**Computed mean nearest-neighbour distance and density for crystals of the CsCl type**

The values in this table come from MS-B86bl calculations in VASP 6.6.1 and cover the mean nearest-neighbour distance and density of 8 crystals of the CsCl type. The formula alone fixes the mean atomic mass, so this column is not a calculated result.

| crystal | mean nearest-neighbour distance (Å) | mean atomic mass (u) | density (g/cm³) |
|---|---|---|---|
| CoSi | 2.399 | 43.51 | 6.80 |
| VCo | 2.503 | 54.94 | 7.56 |
| CuPd | 2.575 | 84.98 | 10.73 |
| ZrCo | 2.774 | 75.08 | 7.58 |
| CaSe | 3.186 | 59.52 | 3.97 |
| PbSe | 3.257 | 143.09 | 8.93 |
| SrSe | 3.331 | 83.30 | 4.86 |
| BaSe | 3.470 | 108.15 | 5.58 |

The table shows a tendency for the mean atomic mass to increase along with the mean nearest-neighbour distance. The tendency does not hold between CaSe and CuPd: the mean nearest-neighbour distance is 3.186 Å for CaSe and 2.575 Å for CuPd, but the mean atomic mass is 59.52 u for CaSe and 84.98 u for CuPd, so CaSe has the lower mean atomic mass. Replacing one element by the next heavier one in its group raises the mean nearest-neighbour distance at each step: CaSe 3.186 Å, SrSe 3.331 Å, BaSe 3.470 Å.